Each row is one of 8 crystals of space group R-3m. The columns hold lattice parameter c and longitudinal speed of sound. The values come from PBEsol+D3 calculations run in SIESTA 5.4.2.

\begin{tabular}{lrr}
\hline
crystal & c (Å) & longitudinal speed of sound (km/s) \\
\hline
LiInO2 & 14.8836 & 5.5 \\
MgGeN2 & 14.9464 & 8.6 \\
AlCuO2 & 16.9741 & 7.3 \\
LiInS2 & 18.1338 & 5.2 \\
Ca2AsCl & 19.5448 & 4.8 \\
NaAgBr2 & 19.5597 & 3.2 \\
SrMgSe2 & 20.0852 & 4.7 \\
Ca2AsBr & 20.3786 & 4.5 \\
\hline
\end{tabular}

- The longitudinal speed of sound ranges from 3.2 km/s for NaAgBr2 to 8.6 km/s for MgGeN2.
- The longitudinal speeds of sound mostly run against the lattice parameters c. A crystal with a larger lattice parameter c usually has a lower longitudinal speed of sound.
- MgGeN2 and LiInO2 run against this tendency. The lattice parameter c of MgGeN2 is larger, at 14.9464 Å against 14.8836 Å. Yet its longitudinal speed of sound is higher, at 8.6 km/s against 5.5 km/s.
- LiInO2 and MgGeN2 are close in lattice parameter c (14.8836 Å and 14.9464 Å). They are far apart in longitudinal speed of sound (5.5 km/s and 8.6 km/s).